# Calculated maximum atomic spin moment and maximum gap near the Fermi level in point defects in crystals that contain nitrogen

Calculated maximum atomic spin moment and maximum gap near the Fermi level are given here for 7 point defects in crystals that contain nitrogen. The method is mBJ, and the program is VASP. The crystal structures had been relaxed beforehand with PBE.

| crystal | crystal structure | defect | max. spin moment of an atom (μB) | max. gap near the Fermi level (eV) |
|---|---|---|---|---|
| Si2PbN4 | I-42d | Ga-doped, cell of 28 atoms | 0.1 | 1.45 |
| Al3As2N | I-4m2 | Si-doped, cell of 30 atoms | 0.2 | 0.28 |
| Mg2SiSnN4 | I-4 | O-doped, cell of 32 atoms | 0.3 | 1.94 |
| ZnSiN2 | R3m | 25% B | 0.3 | 1.57 |
| LiSi2N3 | Cmc2_1 | Sb-doped, cell of 36 atoms | 0.3 | 2.25 |
| Al5GaN6 | Cm | C-doped, cell of 36 atoms | 0.3 | 2.53 |
| Si3N4 | P31c | C-doped, cell of 28 atoms | 0.4 | 2.22 |

A larger maximum atomic spin moment mostly goes with a larger maximum gap near the Fermi level. This is a tendency, not a strict rule. Compare C-doped Si3N4 with C-doped Al5GaN6. The maximum atomic spin moment of C-doped Si3N4 is larger: 0.4 μB against 0.3 μB. The maximum gap near the Fermi level of C-doped Si3N4 is smaller: 2.22 eV against 2.53 eV. The maximum gap near the Fermi level ranges from 0.28 eV for Si-doped Al3As2N to 2.53 eV for C-doped Al5GaN6.